**A table of maximum atomic spin moment and maximum gap near the Fermi level for selenium-doped crystals**

The following table collects maximum atomic spin moment and maximum gap near the Fermi level for 8 selenium-doped crystals. These are calculated values, obtained with LDA using CP2K. Before these calculations, the structures had been relaxed with another method, r2SCAN.

```
crystal   crystal structure                      defect  max. spin moment of an atom (μB)  max. gap near the Fermi level (eV)
KBr               CsCl type  Se-doped, cell of 32 atoms                               0.8                               2.870
PbClF                P4/nmm  Se-doped, cell of 24 atoms                               0.8                               2.127
LaBr3                P6_3/m  Se-doped, cell of 24 atoms                               0.8                               2.489
TlCl                   Cmcm  Se-doped, cell of 24 atoms                               0.5                               1.715
MgCN2                  R-3m  Se-doped, cell of 64 atoms                               0.5                               3.026
GaP             zinc blende  Se-doped, cell of 32 atoms                               0.4                               0.467
K2BrClO6                R3m  Se-doped, cell of 40 atoms                               0.3                               3.205
ScAlN2                 P3m1  Se-doped, cell of 36 atoms                               0.2                               2.648
```

For these crystals the maximum atomic spin moment does not follow the maximum gap near the Fermi level in any clear way. On average, the maximum gap near the Fermi level is 2.855 eV for the 3 crystals that contain bromine and 1.997 eV for the rest.